## Computed values of minimum direct gap, effective hole mass and effective electron mass for crystals of four elements

I used VASP with TASK to calculate the minimum direct gap, effective hole mass and effective electron mass of 10 crystals of four elements. The table collects the results. The structures used here were relaxed beforehand with HSE06. The mean atomic mass in the table is not a calculated result. It follows from the formula.

| crystal | minimum direct gap (eV) | hole mass (mₑ) | mean atomic mass (u) | electron mass (mₑ) |
|---|---|---|---|---|
| In2Ag2TeSe3 (C2) | 1.02 | 0.294 | 101.24 | 0.117 |
| ZnAlAsSe (R3m) | 2.89 | 0.327 | 61.56 | 0.186 |
| CsRbPb2Br6 (P4/mmm) | 3.07 | 0.219 | 111.22 | 0.256 |
| AlCdNO (Pmc2_1) | 2.67 | 1.090 | 42.35 | 0.281 |
| Ga2BAs2P (Imm2) | 1.18 | 0.200 | 55.18 | 0.292 |
| ZnAlNO (Pmc2_1) | 3.79 | 0.996 | 30.59 | 0.305 |
| Al2CuAsTe2 (I-4m2) | 1.67 | 0.412 | 74.61 | 0.313 |
| Al2CuAsSe2 (I-4m2) | 1.87 | 0.657 | 58.40 | 0.324 |
| SrAlGaSe4 (P4/nbm) | 3.25 | 0.787 | 71.46 | 0.329 |
| MgAlNO (Pmc2_1) | 5.17 | 1.513 | 20.32 | 0.352 |

The effective hole mass of MgAlNO, 1.513 mₑ, is the largest in the table, and that of Ga2BAs2P, 0.200 mₑ, is the smallest. The effective hole mass and the mean atomic mass tend to move in opposite directions, with some exceptions. One deviation concerns Al2CuAsTe2 and Ga2BAs2P: with 0.412 mₑ against 0.200 mₑ, Al2CuAsTe2 has the larger effective hole mass, yet its mean atomic mass, 74.61 u, is higher than the 55.18 u of Ga2BAs2P.